For 16 crystals that contain gallium, the density, formation energy and band gap below were calculated with PBEsol in the unnamed plane-wave code.

| crystal | density (g/cm³) | formation energy (eV/atom) | band gap (eV) |
|---|---|---|---|
| MgZnAl2Ga2O8 (Imm2) | 4.90 | −2.45 | 3.51 |
| AlGaAg2O4 (P-3m1) | 6.84 | −1.65 | 0.87 |
| AlGa2Ag3O6 (C2/m) | 7.00 | −1.53 | 0.97 |
| Sc3Al3Ga2B4N12 (P3) | 4.02 | −0.96 | 1.84 |
| Sc3GaIn2N6 (C2/m) | 6.32 | −0.95 | 1.73 |
| ThGaRh (P-62m) | 11.35 | −0.90 | 0.00 |
| Y4AlGaIn4N10 (Pm) | 6.98 | −0.73 | 1.42 |
| MgGa2TeSe3 (P1) | 4.71 | −0.67 | 1.62 |
| Al3GaSe4 (I-42m) | 4.41 | −0.37 | 0.00 |
| Ga2InN3 (C222_1) | 6.50 | −0.35 | 0.75 |
| AlGaInAs3 (P3m1) | 4.93 | −0.29 | 0.17 |
| AlGa2SbAs2 (Imm2) | 4.91 | −0.24 | 0.40 |
| GaB3P2N2 (Cm) | 3.64 | −0.22 | 0.00 |
| Ga2InSbAs2 (P3m1) | 5.49 | −0.14 | 0.00 |
| AlGa3Bi2As2 (Cm) | 6.20 | −0.09 | 0.00 |
| GaIn5SbN5 (P3m1) | 6.77 | 0.01 | 0.00 |

As a tendency, the band gap is smaller where the formation energy is higher. Compare AlGa2SbAs2 and ThGaRh: AlGa2SbAs2 has the higher formation energy (−0.24 eV/atom, −0.90 eV/atom), but the larger band gap (0.40 eV, 0.00 eV). GaIn5SbN5 has the highest formation energy in the table, 0.01 eV/atom. MgZnAl2Ga2O8 has the lowest formation energy, −2.45 eV/atom. Split the table: 3 crystals contain oxygen, with a mean formation energy of −1.88 eV/atom. The others average −0.45 eV/atom.

Calculated with PBEsol, a band gap is usually smaller than the measured one.